Table of minimum direct gap, ionisation energy and electron affinity for films with (010) faces

Listed here are 12 films with (010) faces with their minimum direct gap, ionisation energy and electron affinity. These are calculated values, obtained with SCAN in VASP 6.6.1, not measurements. The crystal structures were relaxed beforehand with PBEsol, a different method from the one used for the values here.

```json
[
  {"crystal": "KIO3(010)", "crystal structure": "P2_1/m", "film": "9.6 Å", "minimum direct gap (eV)": 3.72, "ionisation energy (eV)": 6.71, "electron affinity (eV)": 2.987},
  {"crystal": "PbSO3(010)", "crystal structure": "P2_1/m", "film": "10.6 Å", "minimum direct gap (eV)": 3.40, "ionisation energy (eV)": 6.46, "electron affinity (eV)": 3.061},
  {"crystal": "SrCaH4(010)", "crystal structure": "Pmc2_1", "film": "20.8 Å", "minimum direct gap (eV)": 3.29, "ionisation energy (eV)": 4.08, "electron affinity (eV)": 0.788},
  {"crystal": "Na2Zn2S3(010)", "crystal structure": "P2_1/c", "film": "7.1 Å", "minimum direct gap (eV)": 2.94, "ionisation energy (eV)": 5.04, "electron affinity (eV)": 2.109},
  {"crystal": "SrSiN2(010)", "crystal structure": "P2_1/c", "film": "10.9 Å", "minimum direct gap (eV)": 2.57, "ionisation energy (eV)": 3.75, "electron affinity (eV)": 1.264},
  {"crystal": "CdGeSnO4(010)", "crystal structure": "–", "film": "10 Å, Ge at the surface", "minimum direct gap (eV)": 2.50, "ionisation energy (eV)": 6.32, "electron affinity (eV)": 4.478},
  {"crystal": "TiO2(010)", "crystal structure": "P2_1/c", "film": "7.3 Å", "minimum direct gap (eV)": 2.29, "ionisation energy (eV)": 6.01, "electron affinity (eV)": 3.729},
  {"crystal": "HfO2(010)", "crystal structure": "P2_1/c", "film": "7.8 Å", "minimum direct gap (eV)": 2.29, "ionisation energy (eV)": 3.94, "electron affinity (eV)": 1.645},
  {"crystal": "GeSnO4(010)", "crystal structure": "P2_1/c", "film": "9.3 Å", "minimum direct gap (eV)": 2.22, "ionisation energy (eV)": 8.55, "electron affinity (eV)": 6.331},
  {"crystal": "CsI3(010)", "crystal structure": "Pnma", "film": "13.6 Å", "minimum direct gap (eV)": 2.15, "ionisation energy (eV)": 5.89, "electron affinity (eV)": 3.775},
  {"crystal": "Al2In3SbP4(010)", "crystal structure": "Cm", "film": "6.2 Å", "minimum direct gap (eV)": 0.95, "ionisation energy (eV)": 5.45, "electron affinity (eV)": 4.730},
  {"crystal": "NaLiSb2Se4(010)", "crystal structure": "Cm", "film": "14.3 Å", "minimum direct gap (eV)": 0.39, "ionisation energy (eV)": 4.92, "electron affinity (eV)": 4.540}
]
```

As a rule, crystals with a larger electron affinity have a smaller minimum direct gap, though the tendency is not strict. KIO3(010) and SrSiN2(010) show an exception. The electron affinity is larger for KIO3(010) (2.987 eV, against 1.264 eV for SrSiN2(010)), yet the minimum direct gap of KIO3(010) is larger: 3.72 eV against 2.57 eV.